For 9 crystals that contain mercury we calculated minimum direct gaps with PBE, using VASP, and collected the results in the table. All structures used here come from a prior relaxation with PBEsol. The column for mean atomic mass is taken from the formula, not from the calculations.

```
crystal     structure  minimum direct gap (eV)  mean atomic mass (u)
CdHgSn2Te4         Cm                     0.64                   133
K2HgO2         I4/mmm                     2.35                    62
HgPb5S6         P-6m2                     1.34                   119
CdHgW2O8           P2                     2.54                    67
HgPbSeS          P3m1                     0.80                   130
Na2HgO2        I4/mmm                     1.92                    56
Cs2HgF4        I4/mmm                     3.46                    77
HgPb2S3          P3m1                     0.50                   119
Hg2P3Cl          C2/c                     1.68                    88
```

In most pairs, the crystal with the higher mean atomic mass has the smaller minimum direct gap. An exception appears with Cs2HgF4 (mean atomic mass 77 u, minimum direct gap 3.46 eV) and Na2HgO2 (mean atomic mass 56 u, minimum direct gap 1.92 eV): the crystal with the higher mean atomic mass, Cs2HgF4, has the larger minimum direct gap.